# Poisson's ratio and maximum zone-centre phonon frequency without LO shift: values for crystals of space group Imma

The table below gives the Poisson's ratio and maximum zone-centre phonon frequency without LO shift of 9 crystals of space group Imma, all calculated with MACE-MPA-0 in MACE.

```json
[
  {"crystal": "FeCoB2", "Poisson's ratio": 0.2522, "max. phonon at Γ, no LO shift (cm⁻¹)": 792},
  {"crystal": "Zr2SiN4", "Poisson's ratio": 0.3278, "max. phonon at Γ, no LO shift (cm⁻¹)": 660},
  {"crystal": "ZrSnS4", "Poisson's ratio": 0.2591, "max. phonon at Γ, no LO shift (cm⁻¹)": 314},
  {"crystal": "ZrVMn", "Poisson's ratio": 0.3737, "max. phonon at Γ, no LO shift (cm⁻¹)": 264},
  {"crystal": "ScFePd", "Poisson's ratio": 0.3200, "max. phonon at Γ, no LO shift (cm⁻¹)": 261},
  {"crystal": "TaNbAl4", "Poisson's ratio": 0.3018, "max. phonon at Γ, no LO shift (cm⁻¹)": 349},
  {"crystal": "TiVMn", "Poisson's ratio": 0.3394, "max. phonon at Γ, no LO shift (cm⁻¹)": 245},
  {"crystal": "HfVMn", "Poisson's ratio": 0.3442, "max. phonon at Γ, no LO shift (cm⁻¹)": 272},
  {"crystal": "YCoCu", "Poisson's ratio": 0.3511, "max. phonon at Γ, no LO shift (cm⁻¹)": 230}
]
```

On the whole, the Poisson's ratio is lower where the maximum zone-centre phonon frequency without LO shift is higher. Compared with ZrSnS4, Zr2SiN4 has the higher maximum zone-centre phonon frequency without LO shift (660 cm⁻¹ against 314 cm⁻¹) and yet the higher Poisson's ratio (0.3278 against 0.2591). The 3 crystals that contain vanadium have a mean maximum zone-centre phonon frequency without LO shift of 260 cm⁻¹, against 434 cm⁻¹ for the others.